### Crystals that contain germanium and their density and volume per atom

The table that follows gathers 11 crystals that contain germanium together with their density and volume per atom. The values are not measured but calculated, with optB88-vdW as implemented in CP2K. The mean atomic mass is derived from the formula of each crystal and not from the calculations.

```
crystal            density (g/cm³)  mean atomic mass (u)  volume per atom (Å³)
Pt2SiGe (Pmma)               12.72                   123                  16.0
TiPtSiGe (P2_1)               8.65                    86                  16.5
Pd2SiGe (Pmma)                8.22                    78                  15.8
Zr3HfSi2Ge2 (Pm)              7.36                    82                  18.4
Zr3NbSi2Ge2 (Pm)              6.55                    71                  18.0
ScInGe2Te5 (P3m1)             5.65                   105                  30.8
Sc2Ge2Te5 (Cm)                5.37                    97                  30.0
ZrTiGe2O6 (R3m)               4.70                    38                  13.4
SiGe (Pmma)                   3.79                    50                  22.1
Zn2SiGeP4 (I-4)               3.67                    44                  20.1
Sc2GeS4 (R3m)                 3.15                    42                  21.9
```

Of the crystals in the table, Pt2SiGe has the highest density, 12.72 g/cm³, and Sc2GeS4 the lowest, 3.15 g/cm³. A higher density goes, in most cases, with a higher mean atomic mass. Consider Pd2SiGe and ScInGe2Te5. The density is 8.22 g/cm³ for Pd2SiGe and 5.65 g/cm³ for ScInGe2Te5, so Pd2SiGe has the higher density. Its mean atomic mass, however, is lower: 78 u, as against 105 u. The lower density of ScInGe2Te5 compared with Pd2SiGe comes entirely from the space its atoms occupy. Its volume per atom is 30.8 Å³, whereas that of Pd2SiGe is 15.8 Å³, and this outweighs the heavier atoms of ScInGe2Te5. I have separated the 7 crystals that contain silicon from the rest. Their mean density is 7.28 g/cm³, against 4.72 g/cm³ for the others.